Table: maximum gap near the Fermi level and substitution energy for arsenic-doped crystals that contain germanium

The table below gives the maximum gap near the Fermi level and substitution energy of 14 arsenic-doped crystals that contain germanium, all calculated with PBE in VASP.

| crystal | crystal structure | defect | max. gap near the Fermi level (eV) | substitution energy (eV) |
|---|---|---|---|---|
| Si9Ge | I-4 | As-doped, cell of 40 atoms | 0.591 | 0.44 |
| Ge2SnTe2Se | P3m1 | As-doped, cell of 24 atoms | 0.357 | 0.55 |
| SiGe | P2_1/m | As-doped, −1.2% biaxial strain in the (001) plane, cell of 32 atoms | 0.300 | 0.55 |
| Si2Ge | Cm | As-doped, cell of 36 atoms | 0.268 | 0.50 |
| NaGe3P3 | Pmc2_1 | As-doped, cell of 28 atoms | 1.076 | 0.06 |
| GeS | – | As-doped, sheet, cell of 32 atoms | 1.119 | 1.55 |
| Si3GeC4 | P3m1 | As-doped, cell of 32 atoms | 0.304 | 3.65 |
| Si4Ge | R-3m | As-doped, cell of 30 atoms | 0.532 | 0.55 |
| Si7Ge3 | R3m | As-doped, cell of 30 atoms | 0.419 | 0.55 |
| GeSe | – | As-doped, sheet, cell of 32 atoms | 1.392 | 1.44 |
| GeBi2Te4 | – | As-doped, sheet, cell of 28 atoms | 0.595 | 0.73 |
| Si3Ge | R3m | As-doped, cell of 28 atoms | 0.529 | 0.45 |
| Si5Ge | C2/m | As-doped, cell of 24 atoms | 0.353 | 0.36 |
| Si14GeSn | P-42m | As-doped, cell of 32 atoms | 0.298 | 0.52 |

Across these crystals, the substitution energy says little about the maximum gap near the Fermi level. Of the crystals in the table, As-doped Si3GeC4 has the highest substitution energy, 3.65 eV, and As-doped NaGe3P3 the lowest substitution energy, 0.06 eV.

The defects are neutral, and their energies are for atoms exchanged with the pure elements.